# Calculated surface energy, work function and mean nearest-neighbour distance of films with (100) faces

The table lists the surface energy, work function and mean nearest-neighbour distance of 14 films with (100) faces, calculated with PBEsol in VASP.

| crystal | crystal structure | film | surface energy (J/m²) | work function (eV) | mean nearest-neighbour distance (Å) |
|---|---|---|---|---|---|
| AlCoRu(100) | I4mm | 4.3 Å | 2.866 | 4.30 | 2.438 |
| FeCoNi(100) | I4mm | 4.9 Å | 2.760 | 4.55 | 2.342 |
| ZrNiSi2(100) | Pmn2_1 | 3.8 Å | 1.707 | 4.42 | 2.403 |
| CoCuAg2(100) | Ama2 | 6.5 Å | 1.287 | 4.76 | 2.517 |
| NaFe2Sb2(100) | I4/mmm | 6.9 Å | 0.965 | 3.80 | 2.606 |
| TiNiSi2(100) | Pmmn | 7.7 Å | 1.509 | 4.64 | 2.332 |
| TiNbO4(100) | Imm2 | 5.9 Å | 0.432 | 3.81 | 1.852 |
| CuSe2(100) | Pnnm | 5.0 Å | 0.525 | 5.09 | 2.361 |
| BaIn2SiGe(100) | I4mm | 6.9 Å | 0.538 | 3.75 | 2.869 |
| Sc2Al2InN5(100) | C2/m | 4.4 Å | 3.096 | 3.02 | 1.949 |
| InAu2Sn(100) | Pmn2_1 | 8.1 Å | 0.611 | 4.30 | 2.788 |
| NiPtSi2(100) | Pmn2_1 | 5.3 Å | 1.847 | 4.76 | 2.289 |
| VRuO4(100) | Cmmm | 9.8 Å | 1.090 | 5.28 | 1.879 |
| CoCu4(100) | C2/m | 7.3 Å | 2.059 | 4.77 | 2.458 |

No crystal in the table exceeds the work function of VRuO4(100) (5.28 eV), and none falls below that of Sc2Al2InN5(100) (3.02 eV). The work function shows no systematic dependence on the mean nearest-neighbour distance for these crystals.